Volume per atom, minimum direct gap and density computed for a set of crystals that contain strontium

For 8 crystals that contain strontium, the volume per atom, minimum direct gap and density were calculated with PBE using VASP, and the results are given below. The calculations used PBE, which usually gives slightly larger volumes than measured and hence slightly lower densities.

| crystal | structure | volume per atom (Å³) | minimum direct gap (eV) | density (g/cm³) |
|---|---|---|---|---|
| SrHfO3 | Amm2 | 14.2 | 4.07 | 7.36 |
| SrLaGaO4 | I4mm | 13.7 | 3.58 | 6.24 |
| SrYGaO4 | I4mm | 12.9 | 4.06 | 5.70 |
| Sr2NbGaO6 | Fm-3m | 12.7 | 3.33 | 5.69 |
| Sr2NbBiO6 | Pmm2 | 17.5 | 2.15 | 5.44 |
| SrScGaO4 | I4mm | 12.7 | 3.43 | 4.98 |
| Sr2CaMoO6 | Fm-3m | 14.4 | 2.12 | 4.69 |
| BaSrH4 | P4/mmm | 19.1 | 1.03 | 3.32 |

As a tendency, the density was higher for crystals with a larger minimum direct gap. Against this tendency, the density of SrYGaO4 (5.70 g/cm³) was lower than that of SrLaGaO4 (6.24 g/cm³), even though its minimum direct gap was larger (4.06 eV against 3.58 eV). At 4.07 eV, SrHfO3 showed the largest minimum direct gap of the table. BaSrH4 showed the smallest minimum direct gap, at 1.03 eV.